The table below lists the formation energy, elastic constant C13 and elastic constant C44 of 16 crystals of four elements, all calculated with PET-OMat-S in UPET 0.3.1.

```
crystal       structure  formation energy (eV/atom)  C13 (GPa)  C44 (GPa)
V3WSi2C2           P3m1                       −0.43      161.7     162.50
TiTaMoP3           P3m1                       −0.88      132.7     161.19
Al2Ga3In3As8       P3m1                       −0.30       27.3      26.71
TiNb2MoN4          P3m1                       −1.02      168.7     202.02
Al7Ni2Cu3Ru2       P4mm                       −0.48      115.9      92.56
HfTi4C2N3           R3m                       −1.43      148.8     170.49
NbW2Si3Ge3         I4mm                       −0.18       81.6     141.95
Ta2NbVSi2          P3m1                        0.03      134.6      66.34
Lu3Mn3Ga2Si         P-6                       −0.39       65.9      72.73
NbRu4MoC6         P-6m2                        0.32      182.8      97.67
ZrFePdSi2         I-4m2                       −0.68      116.1      76.68
HfTiMoN3           P3m1                       −1.25      233.6     166.40
Y2Ni2SiTe           R3m                       −0.80       62.0      58.89
GaIn2Sb2N          P3m1                        0.18       30.2      16.81
SrZnGaPt            R3m                       −0.63       29.3      15.25
Zr2Hf2NbN5       I4/mmm                       −1.65      134.3      87.95
```

At the upper end of the range of elastic constant C44 lies TiNb2MoN4 with 202.02 GPa, and at the lower end SrZnGaPt with 15.25 GPa. In most cases, a higher elastic constant C13 goes together with a higher elastic constant C44. An exception is Ta2NbVSi2: its elastic constant C13 (134.6 GPa) is higher than that of NbW2Si3Ge3 (81.6 GPa), yet its elastic constant C44, 66.34 GPa, is lower than that of NbW2Si3Ge3 (141.95 GPa). On average, crystals that contain titanium (4 of them) show an elastic constant C44 of 175.03 GPa, and the others one of 76.34 GPa.